Computed effective electron mass and band gap of crystals that contain oxygen

Here 11 crystals that contain oxygen are listed with effective electron mass and band gap. These values were calculated in GPAW with GLLB-SC. Before these calculations, all structures were relaxed with PBEsol. Mean atomic masses come from the chemical formula alone.

```
crystal   structure  electron mass (mₑ)  mean atomic mass (u)  band gap (eV)
WMoPb2O8        I-4                 1.6                  68.5          4.092
SbO2           C2/c                 0.8                  51.3          3.583
RbO        P6_3/mmc                 1.4                  50.7          5.099
SiPbO4          I-4                 0.9                  49.9          3.968
KO         P6_3/mmc                 1.2                  27.5          5.276
Al2O3        Cmc2_1                 0.5                  20.4          8.116
SiO2         C222_1                 0.6                  20.0          9.959
SiO2         P3_221                 0.5                  20.0          9.795
SiO2       P4_12_12                 0.6                  20.0          9.835
SiO2         P6_222                 0.6                  20.0          9.700
Li2Si2O5       Ccc2                 0.6                  16.7          9.242
```

For SbO2 the mean atomic mass is 51.3 u, close to the 50.7 u of RbO. The effective electron mass of SbO2, 0.8 mₑ, differs clearly from the 1.4 mₑ of RbO. Crystals with a higher mean atomic mass mostly have a larger effective electron mass as well. The rule has exceptions. Compare Al2O3 with Li2Si2O5. The mean atomic mass of Al2O3 is higher: 20.4 u against 16.7 u. The effective electron mass of Al2O3 is smaller: 0.5 mₑ against 0.6 mₑ. Split the table by whether the crystals contain silicon. The 6 that do have a mean effective electron mass of 0.6 mₑ. The others have a mean of 1.1 mₑ.